Calculated band gap and surface energy across films that contain arsenic

Here we have 10 films that contain arsenic. Their band gap and surface energy were computed with PBEsol, using the unnamed code.

| crystal | crystal structure | film | band gap (eV) | surface energy (J/m²) |
|---|---|---|---|---|
| Al2GaAsP2(010) | Imm2 | 5.9 Å | 0.24 | 1.0 |
| Nb2AsP(010) | Pc | 9.6 Å | 0.00 | 2.2 |
| La2Al2GaAs(010) | Imm2 | 6.5 Å | 0.00 | 1.1 |
| AlAs(110) | zinc blende | 10.0 Å | 0.70 | 0.8 |
| BaCu4As2(10-10) | R-3m | 4.8 Å | 0.00 | 1.0 |
| CdGeAs2(110) | I-42d | 16.8 Å | 0.52 | 0.6 |
| NiRhAs(001) | P4/nmm | 12.2 Å | 0.00 | 1.7 |
| Al2In3As5(11-20) | R3m | 4.2 Å | 1.65 | 0.5 |
| SrMg2As2(11-20) | P-3m1 | 8.8 Å | 1.20 | 0.8 |
| MoAs2(110) | C2/m | 12.1 Å | 0.00 | 1.3 |

The surface energy and the band gap tend to move in opposite directions: where the surface energy is higher, the band gap is mostly smaller. The tendency does not hold for SrMg2As2(11-20) compared with CdGeAs2(110). Although the surface energy of SrMg2As2(11-20) is higher, at 0.8 J/m² against 0.6 J/m², its band gap of 1.20 eV is larger than the 0.52 eV of CdGeAs2(110). At one end of the surface energy range we find Nb2AsP(010) with 2.2 J/m², and at the other end Al2In3As5(11-20) with 0.5 J/m².